### A table of crystals that contain titanium with their mean nearest-neighbour distance, product of resistivity and mean free path and c-axis Drude plasma energy

In the table, 9 crystals that contain titanium appear with their mean nearest-neighbour distance, product of resistivity and mean free path and c-axis Drude plasma energy. Each value was calculated with r2SCAN in the unnamed plane-wave code.

```
crystal	mean nearest-neighbour distance (Å)	resistivity × mean free path (×10⁻¹⁶ Ω m²)	c-axis Drude plasma energy (eV)
TiWC (P3m1)	2.12	52.381	1.68
HfTiNbN3 (I4mm)	2.14	8.140	1.85
Ti2S (P6_3/mmc)	2.47	27.411	2.01
Zr2Ti2SiGe (P4mm)	2.63	15.254	3.12
TiCuAg (P3m1)	2.69	9.280	3.18
Ti2GaMo (P4/mmm)	2.72	12.283	3.55
TiTaMo (I4mm)	2.73	6.846	3.75
Ti3W (P4/mmm)	2.75	5.850	4.16
ZrTi (P-3m1)	2.94	16.197	2.66
```

On the whole, the c-axis Drude plasma energy was higher where the mean nearest-neighbour distance was larger. Comparing ZrTi with Ti2GaMo gave a counterexample. The mean nearest-neighbour distance of ZrTi, 2.94 Å, was larger than that of Ti2GaMo, 2.72 Å, whereas its c-axis Drude plasma energy, 2.66 eV, was lower than the 3.55 eV found for Ti2GaMo. The mean nearest-neighbour distance was largest for ZrTi and smallest for TiWC, with values of 2.94 Å and 2.12 Å.